### Formation energy, band gap, density of states near the Fermi level and volume per atom in crystals of space group I-4m2

Here are 13 crystals of space group I-4m2, each with its formation energy, band gap, density of states near the Fermi level and volume per atom as calculated by LDA. The calculations were run in CP2K 2026.2. Whether every crystal listed here can actually be made is a question these calculations do not answer, and some of them have so far existed only in theory.

```
crystal      formation energy (eV/atom)  band gap (eV)  DOS within 0.2 eV of the Fermi level (states/eV per atom)  volume per atom (Å³)
MgTi2Ga                          −0.091          0.000                                                       1.15                 16.21
Ti4CN                            −1.174          0.000                                                       0.52                 12.37
Ga2GeTe2Se2                      −0.124          0.000                                                       0.47                 23.52
GePb                              0.264          0.000                                                       0.46                 23.82
InSi                              0.383          0.000                                                       0.45                 20.27
GaSi                              0.245          0.000                                                       0.42                 16.25
GeSn                              0.189          0.000                                                       0.41                 22.05
ScBSe3                           −0.718          0.000                                                       0.30                 19.44
Ga2InBi2P                        −0.008          0.000                                                       0.12                 28.38
InGeSbS4                         −0.362          0.000                                                       0.11                 21.39
In2BSb2As                         0.205          0.000                                                       0.09                 25.84
GaIn2Bi2P                        −0.019          0.000                                                       0.06                 30.38
Ge4Sn                             0.043          0.000                                                       0.03                 23.96
```

Of all the crystals in the table, GaIn2Bi2P has the largest volume per atom, at 30.38 Å³, and Ti4CN has the smallest, at 12.37 Å³. The density of states near the Fermi level and the volume per atom are broadly linked in an inverse way, in that crystals with a higher density of states near the Fermi level mostly show a smaller volume per atom. The tendency does not hold everywhere. Compared with ScBSe3, Ga2GeTe2Se2 has a higher density of states near the Fermi level (0.47 states/eV per atom against 0.30 states/eV per atom) but a larger volume per atom (23.52 Å³ against 19.44 Å³). Likewise, when GePb is compared with InGeSbS4, the density of states near the Fermi level is higher for GePb (0.46 states/eV per atom, against 0.11 states/eV per atom for InGeSbS4), but the volume per atom of GePb is larger than that of InGeSbS4, with 23.82 Å³ against 21.39 Å³.